For each of 7 crystals that contain germanium, volume per atom and bulk modulus are given. These were obtained with PBEsol, run in VASP.

| crystal | volume per atom (Å³) | bulk modulus (GPa) |
|---|---|---|
| LiTlGe (P6_3mc) | 21.67 | 42.92 |
| Mg4SiGe (P4/mmm) | 21.25 | 54.93 |
| BaGeF6 (R-3m) | 13.68 | 58.42 |
| Li2Al2SiGe (P-4m2) | 17.33 | 63.25 |
| Si5GeC2 (P-42m) | 14.73 | 126.61 |
| HfNiGe (P6_3mc) | 15.18 | 162.71 |
| V4Co4Si3Ge (P-43m) | 13.00 | 206.16 |

Of all entries, LiTlGe has the largest volume per atom (21.67 Å³) and V4Co4Si3Ge the smallest (13.00 Å³). A tendency is seen: as the volume per atom rises, the bulk modulus mostly falls. Against this trend, the bulk modulus of HfNiGe (162.71 GPa) is higher than that of BaGeF6 (58.42 GPa), even though the volume per atom of HfNiGe (15.18 Å³) is larger than that of BaGeF6 (13.68 Å³).